### The effective electron masses of crystals that contain germanium

Using r2SCAN in VASP 6.6.1, we calculated the effective electron masses of 8 crystals that contain germanium, and the results are collected in the table below. Each structure had first been relaxed with PBE, a separate method from that used for the calculations themselves. The mean atomic mass in the table is not a calculated result, but follows directly from each formula.

| crystal | mean atomic mass (u) | electron mass (mₑ) |
|---|---|---|
| SiGeO4 (I-4) | 27 | 0.55 |
| In2GeSnO7 (Cm) | 48 | 0.24 |
| SiGe2SnO8 (Pmmm) | 35 | 0.25 |
| SiGeO4 (P2_1) | 27 | 0.58 |
| GeO2 (P3_221) | 35 | 0.42 |
| Si2GeO6 (C222) | 25 | 0.54 |
| SiGe5N8 (I-4) | 36 | 0.24 |
| Mg2SiGeO6 (R3) | 25 | 0.41 |

Where the mean atomic mass is higher, the effective electron mass is usually smaller. The comparison of SiGeO4 (I-4) with Mg2SiGeO6 goes against the trend. With 27 u to 25 u, SiGeO4 (I-4) has the higher mean atomic mass, but with 0.55 mₑ to 0.41 mₑ, its effective electron mass is the larger of the two.